We calculated the density, volume per atom and formation energy of 16 crystals that contain lead with PBEsol, running the calculations in CP2K 2026.2. The table gathers the results. One column needs no calculation at all: the mean atomic mass comes straight from the formula.

```
crystal             mean atomic mass (u)  density (g/cm³)  volume per atom (Å³)  formation energy (eV/atom)
Si2Pb5C3 (Cm)                      112.8             8.35                22.439                       0.882
Si2SnPbC2 (Imm2)                    67.7             6.14                18.295                       0.295
Si3Ge5SnPb (P1)                     77.3             5.11                25.150                       0.111
Pt2SnPb7 (Cm)                      195.9            11.59                28.072                      -0.098
Pt2Pb3SeS4 (Cm)                    121.9             8.97                22.556                      -0.353
Cd2Pb2TeSe2S (Pm)                  119.6             7.37                26.946                      -0.447
PbSbClO2 (Cmcm)                     79.3             6.81                19.339                      -1.306
CsPbBr3 (Pnma)                     116.0             5.09                37.865                      -1.483
TiSnPb2O6 (Fm-3m)                   67.7             8.51                13.206                      -1.863
ZrSnPb2O6 (P4mm)                    72.0             8.32                14.384                      -1.905
ZrSnPb2O6 (Fm-3m)                   72.0             8.37                14.287                      -1.956
WSi3Pb3O12 (R3)                     56.9             5.71                16.544                      -2.129
Ti2SnPbO6 (P4/mmm)                  51.8             7.05                12.188                      -2.316
Ti2GePbO6 (P4mm)                    47.2             5.99                13.080                      -2.359
ZrTiPb2O6 (P4/mmm)                  64.9             8.06                13.379                      -2.461
ZrTiPb2O6 (Pmm2)                    64.9             7.82                13.792                      -2.479
```

Start by finding the ends of the range. CsPbBr3 has the largest volume per atom in the table, 37.865 Å³, and Ti2SnPbO6 has the smallest volume per atom, 12.188 Å³. A crystal with a higher mean atomic mass will, more often than not, also have a larger volume per atom.

Not every pair follows this rule. TiSnPb2O6 has a higher mean atomic mass than WSi3Pb3O12 (67.7 u against 56.9 u), yet its volume per atom is smaller: 13.206 Å³ against 16.544 Å³. If we take only the crystals that contain oxygen, there are 9 of them, and their mean volume per atom is 14.467 Å³. The remaining ones come to 25.903 Å³.